# Results for crystals of space group P-6m2 that contain arsenic: elastic constant C12, elastic constant C13, formation energy and elastic constant C11

Below are the elastic constant C12, elastic constant C13, formation energy and elastic constant C11 of 13 crystals of space group P-6m2 that contain arsenic. None of these values is measured: each was calculated with PET-MAD-S 1.6, using UPET.

| crystal | C12 (GPa) | C13 (GPa) | formation energy (eV/atom) | C11 (GPa) |
|---|---|---|---|---|
| Mo2AsP | 73.8 | 112.4 | −0.4829 | 312.99 |
| TaMo3As4 | 85.5 | 109.5 | −0.3450 | 275.64 |
| Ta2AsP | 92.6 | 123.8 | −0.8239 | 240.80 |
| Y2InAs3 | 45.7 | 37.0 | −1.0740 | 124.18 |
| Lu4AsPSe3 | 76.7 | 24.9 | −1.5013 | 112.22 |
| Ba2Cu2AsP | 29.8 | 35.5 | −0.9052 | 110.41 |
| Y2TlAs3 | 38.8 | 45.0 | −0.9403 | 105.24 |
| Sr2Ag2PbAs | 50.6 | 22.8 | −0.6625 | 94.06 |
| LaZn3As2P | 47.4 | 10.6 | −0.4632 | 70.37 |
| NaSr2AsI2 | 21.4 | 10.5 | −1.6131 | 44.71 |
| KSr2AsI2 | 19.9 | 12.2 | −1.6917 | 35.81 |
| RbSr2AsI2 | 20.0 | 13.9 | −1.6891 | 31.95 |
| CsSr2AsI2 | 18.1 | 16.5 | −1.6959 | 26.29 |

Of the crystals in the table, TaMo3As4 has the highest formation energy (−0.3450 eV/atom) and CsSr2AsI2 the lowest formation energy (−1.6959 eV/atom). If the crystals are compared in pairs, the one with the higher formation energy usually also has the higher elastic constant C12. Compare Ba2Cu2AsP with Lu4AsPSe3: Ba2Cu2AsP has the higher formation energy (−0.9052 eV/atom against −1.5013 eV/atom) but the lower elastic constant C12 (29.8 GPa against 76.7 GPa). Of the crystals in the table, 4 contain iodine. Their mean formation energy is −1.6724 eV/atom, whereas that of the rest is −0.7998 eV/atom.